Collected here are the minimum direct gap, ionisation energy and electron affinity of 10 films that contain phosphorus. None of the values is taken from experiment, since each was obtained in an LDA calculation with CP2K. The geometries entering the calculations had been obtained earlier by relaxation with PBE.

```
crystal            crystal structure    film  minimum direct gap (eV)  ionisation energy (eV)  electron affinity (eV)
Al2AsP(11-20)                    R3m   6.0 Å                     0.30                   5.510                   5.214
Ga5As4P(11-20)                   R3m   6.0 Å                     0.59                   5.186                   4.860
Al2Ga3P5(100)                  I-4m2   5.8 Å                     0.62                   5.671                   5.242
Ga3As2P(010)                    Imm2   6.0 Å                     0.85                   5.260                   4.857
Ga6Sb3AsP2(10-10)               P31m   6.2 Å                     0.90                   5.197                   4.772
Al4As3P(010)                      Cm  10.0 Å                     1.12                   5.485                   4.638
Al2Ga2AsP3(11-20)                R3m   7.9 Å                     1.53                   5.577                   4.356
Ga5AsP4(100)                    Imm2   3.9 Å                     1.77                   5.657                   3.885
GaAlP2(11-20)                   P3m1   9.7 Å                     1.81                   5.764                   4.200
Al2SbP(11-20)                    R3m   4.1 Å                     1.92                   5.705                   3.856
```

On the whole, the electron affinity is smaller where the minimum direct gap is larger, even if not every pair of crystals follows this pattern. Not all crystals follow the trend, as Al2Ga3P5(100) and Al2AsP(11-20) show. The minimum direct gap is larger for Al2Ga3P5(100) (0.62 eV versus 0.30 eV), but the electron affinity of Al2Ga3P5(100), 5.242 eV, is larger than that of Al2AsP(11-20), 5.214 eV.